### Calculated minimum direct gap and density for crystals of space group P3m1

Each row is one of 8 crystals of space group P3m1. The columns give minimum direct gap and density. Every value was calculated with PBE, using SIESTA.

```
crystal   minimum direct gap (eV)  density (g/cm³)
BaBeS2                       2.33              3.3
ScCuS2                       1.57              3.9
Mg2AsI                       1.47              3.7
Pb2TeSe                      1.07              6.3
Si2Ge                        1.07              3.3
SrGaSnH                      0.37              5.0
Cd3Hg5S8                     0.15              6.4
CdHgSeS                      0.15              6.3
```

Sorting by minimum direct gap roughly reverses the order by density. The crystals with a larger minimum direct gap mostly show a lower density. Compare ScCuS2 with Si2Ge. The minimum direct gap of ScCuS2 is larger, at 1.57 eV against 1.07 eV. The density of ScCuS2 is higher, at 3.9 g/cm³ against 3.3 g/cm³. This breaks the trend.